**Calculated longitudinal speed of sound, minimum optical phonon frequency and volume per atom for crystals of space group C2/m**

Here we collect 9 crystals of space group C2/m and list their longitudinal speed of sound, minimum optical phonon frequency and volume per atom. All values were calculated with PBE, using CP2K 2026.2.

| crystal | longitudinal speed of sound (km/s) | min. optical phonon at Γ (cm⁻¹) | volume per atom (Å³) |
|---|---|---|---|
| K2LaAlTe4 | 3.25 | 40.91 | 35.9 |
| K2LaScTe4 | 3.33 | 58.36 | 36.5 |
| Ge3Pb | 3.54 | 27.81 | 28.7 |
| Pb6SeS5 | 3.55 | 37.01 | 28.0 |
| Hf4ZnPt | 3.86 | 38.49 | 19.7 |
| KYC4 | 5.01 | 95.36 | 18.3 |
| SiGe2 | 5.69 | 85.98 | 22.7 |
| HfNbO4 | 6.08 | −30.53 | 14.0 |
| Sr2ScTaO6 | 6.41 | 52.38 | 13.4 |

Here volume per atom and longitudinal speed of sound tend to go in opposite directions: where the volume per atom is larger, the longitudinal speed of sound is mostly lower. K2LaScTe4 and K2LaAlTe4 run against this: K2LaScTe4 has the larger volume per atom (36.5 Å³ against 35.9 Å³), yet its longitudinal speed of sound is higher (3.33 km/s against 3.25 km/s). If we sort the table by longitudinal speed of sound, Sr2ScTaO6 comes out on top with 6.41 km/s and K2LaAlTe4 at the bottom with 3.25 km/s. The frequencies in the phonon table are real except for the negative ones, which mark imaginary frequencies. A single imaginary frequency is enough to show that the structure is not stable in this form.